The densities of crystals of space group P6/mmm

Calculations with PET-OMAD-S in UPET 0.3.1 provide the densities of 13 crystals of space group P6/mmm, which are set out in the table below. The mean atomic mass listed in the table is not a result of the calculations but follows directly from the chemical formula.

```
crystal     mean atomic mass (u)  density (g/cm³)
KAs4ClO6                      39              3.6
ScP2                          36              3.7
KAs4BrO6                      43              3.9
KAs4IO6                       47              4.1
LuH2Cl                        53              6.0
WO3                           58              6.4
LaNi2Si3                      57              6.4
Zr                            91              6.8
BaSn5                        122              7.0
Sb                           122              7.2
GaRu3Ge2                      86              8.8
BaSrHg10                     186             11.6
BaHfIr6Si4                   132             13.5
```

In most cases, a crystal whose mean atomic mass is higher than that of another also has the higher density of the two, though some pairs depart from this pattern. An exception can be seen in BaSn5 compared with GaRu3Ge2, since BaSn5 has a higher mean atomic mass (122 u as opposed to 86 u) but a lower density (7.0 g/cm³ as opposed to 8.8 g/cm³). The atoms of BaSn5 are heavier than those of GaRu3Ge2, yet BaSn5 is the less dense of the two. The explanation lies in the volume per atom, which amounts to 29.08 Å³ in BaSn5 as against 16.31 Å³ in GaRu3Ge2. The highest density in the table is found for BaHfIr6Si4, namely 13.5 g/cm³, and the lowest for KAs4ClO6, namely 3.6 g/cm³.